Fermi velocity, formation energy and density of states near the Fermi level: results for crystals with the half-Heusler structure

This table covers 14 crystals with the half-Heusler structure. Listed are Fermi velocity, formation energy and density of states near the Fermi level, calculated at the PBE level with SIESTA 5.4.2. The mean atomic mass column is derived from the formula and was not calculated.

| crystal | mean Fermi velocity (×10⁵ m/s) | formation energy (eV/atom) | DOS within 0.2 eV of the Fermi level (states/eV per atom) | mean atomic mass (u) |
|---|---|---|---|---|
| PdSiAs | 7.002 | -0.07 | 0.55 | 69.8 |
| YRuBi | 3.204 | -0.24 | 1.30 | 133.0 |
| NiSiAs | 6.294 | -0.08 | 0.54 | 53.9 |
| PtMoSi | 2.319 | 0.08 | 1.34 | 106.4 |
| HfPdSn | 5.489 | -0.03 | 0.73 | 134.5 |
| KInPt | 4.701 | -0.01 | 0.47 | 116.3 |
| MgPtSb | 7.898 | -0.63 | 0.42 | 113.7 |
| InHF | 3.229 | -0.76 | 0.56 | 44.9 |
| ScHF | 2.877 | -1.91 | 0.61 | 21.7 |
| PdMoSi | 1.924 | 0.31 | 0.75 | 76.8 |
| AlCuPt | 8.629 | -0.38 | 0.36 | 95.2 |
| TiVSi | 3.382 | 0.39 | 1.01 | 42.3 |
| HfPtSn | 6.364 | -0.20 | 0.65 | 164.1 |
| HfAgSn | 4.812 | 0.26 | 0.56 | 135.0 |

Crystals with a higher density of states near the Fermi level mostly have a lower Fermi velocity. The tendency does not hold for HfPtSn and KInPt. With density of states near the Fermi level values of 0.65 states/eV per atom and 0.47 states/eV per atom, the Fermi velocity of HfPtSn is higher: 6.364 ×10⁵ m/s against 4.701 ×10⁵ m/s. The same deviation appears for HfPdSn and InHF. With 0.73 states/eV per atom against 0.56 states/eV per atom, the density of states near the Fermi level of HfPdSn is higher. Its Fermi velocity, 5.489 ×10⁵ m/s, is nevertheless higher than that of InHF, 3.229 ×10⁵ m/s. At the top of the density of states near the Fermi level range is PtMoSi with 1.34 states/eV per atom. At the bottom is AlCuPt with 0.36 states/eV per atom.